**Results for crystals of space group I4/mmm: longitudinal speed of sound and elastic constant C11**

The table below lists the longitudinal speed of sound and elastic constant C11 of 7 crystals of space group I4/mmm, calculated with PBE in CP2K 2026.2.

```
crystal	longitudinal speed of sound (km/s)	C11 (GPa)
SrGa2Pd2	3.486	86.13
Li3Ag	3.558	35.46
CoNi2Sn6	3.961	119.38
CoNi2Ge6	4.618	152.59
NbW2	5.175	443.84
NbMo2	6.164	410.62
TiAl3	8.114	193.20
```

A higher longitudinal speed of sound mostly goes together with a higher elastic constant C11 in this table. One departure from the trend concerns TiAl3 and NbW2. With a longitudinal speed of sound of 8.114 km/s, TiAl3 lies above NbW2 at 5.175 km/s, but its elastic constant C11, 193.20 GPa, is lower than that of NbW2, 443.84 GPa. No crystal in the table exceeds the longitudinal speed of sound of TiAl3, which is 8.114 km/s, and none falls below that of SrGa2Pd2, which is 3.486 km/s.